# Calculated defect formation energy, outward shift of the neighbours and maximum shift of a host atom for point defects in crystals that contain antimony

The table lists 13 point defects in crystals that contain antimony. For each one it gives the defect formation energy, outward shift of the neighbours and maximum shift of a host atom. All values were calculated with PET-OMAD-S in UPET 0.3.1.

```
crystal	crystal structure	defect	defect formation energy (eV)	mean outward shift of neighbours (Å)	max. shift of a host atom (Å)
Ga8SbAs6P	Pmm2	P-on-Ga antisite (next to 3 As and 1 P), cell of 32 atoms	2.09	-0.038	0.04
ZrGeSb	P4/nmm	Ge vacancy, cell of 23 atoms	2.29	-0.008	0.05
Na2Ti2Sb2O	I4/mmm	Na vacancy, cell of 34 atoms	0.84	-0.018	0.08
ScInSb2Te6	–	In-on-Sb antisite (site 1 of 2), sheet, cell of 20 atoms	-0.31	-0.042	0.08
In4Sb3As	P-43m	In-on-As antisite, cell of 32 atoms	1.62	0.115	0.12
Ga4SbAs2P	P3m1	As-on-Ga antisite (next to 3 As and 1 P), cell of 32 atoms	1.74	0.078	0.12
In4SbAsP2	Pmm2	As-on-In antisite (next to 2 P and 2 Sb), cell of 32 atoms	1.19	-0.049	0.13
Ga4In3Sb6As	Cm	Ga-on-In antisite (site 3 of 3), cell of 28 atoms	-0.14	-0.131	0.14
AlSb	–	Al-on-Sb antisite, sheet, cell of 36 atoms	0.79	-0.139	0.26
Ga3SbAsP	Imm2	As vacancy, cell of 29 atoms	2.89	-0.291	0.58
CsSb2Se4	P-1	Se-on-Sb antisite (3-fold site), cell of 28 atoms	1.29	0.081	0.67
La2CuPdSb4	P-4m2	La-on-Pd antisite, cell of 32 atoms	0.85	0.281	0.76
Ga2SbAs	R3m	As vacancy, cell of 27 atoms	2.41	-0.647	2.59
```

The outward shift of the neighbours is largest for the La-on-Pd antisite in La2CuPdSb4 (0.281 Å) and smallest for the As vacancy in Ga2SbAs (-0.647 Å). We find no clear link between outward shift of the neighbours and maximum shift of a host atom in this data.